# Computed work function and density of states near the Fermi level for a set of films with (100) faces

Every value in the table below is a calculated one: VASP was used with PBE to obtain the work function and density of states near the Fermi level of 11 films with (100) faces. The structures themselves come from an earlier relaxation with PBEsol, not from the method used for the properties.

| crystal | crystal structure | film | work function (eV) | DOS within 0.2 eV of the Fermi level (states/eV per atom) |
|---|---|---|---|---|
| In3SbAs2(100) | – | 8 Å, As at the surface | 4.2 | 0.501 |
| LaRhSi3(100) | I4mm | 4.2 Å | 4.1 | 0.649 |
| Fe4Co(100) | – | 11 Å, Fe at the surface | 4.1 | 0.689 |
| PdPtSi2(100) | Pmn2_1 | 7.1 Å | 4.8 | 0.384 |
| BaAl4(100) | I4/mmm | 11.3 Å | 3.5 | 0.434 |
| CoAuSiGe(100) | Pmn2_1 | 5.4 Å | 4.5 | 0.642 |
| Hf3Ge2(100) | P4/mbm | 14.2 Å | 3.9 | 0.804 |
| CoNiCu(100) | C2/m | 6.1 Å | 5.2 | 1.395 |
| TiCoNiSi2(100) | I-4m2 | 5.4 Å | 4.6 | 1.171 |
| HfTiN(100) | Pmn2_1 | 6.2 Å | 3.2 | 0.989 |
| LaPd2Ge2(100) | I4/mmm | 8.7 Å | 3.9 | 0.630 |

The density of states near the Fermi level is highest for CoNiCu(100) (1.395 states/eV per atom) and lowest for PdPtSi2(100) (0.384 states/eV per atom). We looked for a connection between density of states near the Fermi level and work function in these data but found none that is clear. The mean density of states near the Fermi level is 0.974 states/eV per atom for the 4 crystals that contain cobalt and 0.627 states/eV per atom for all other crystals in the table.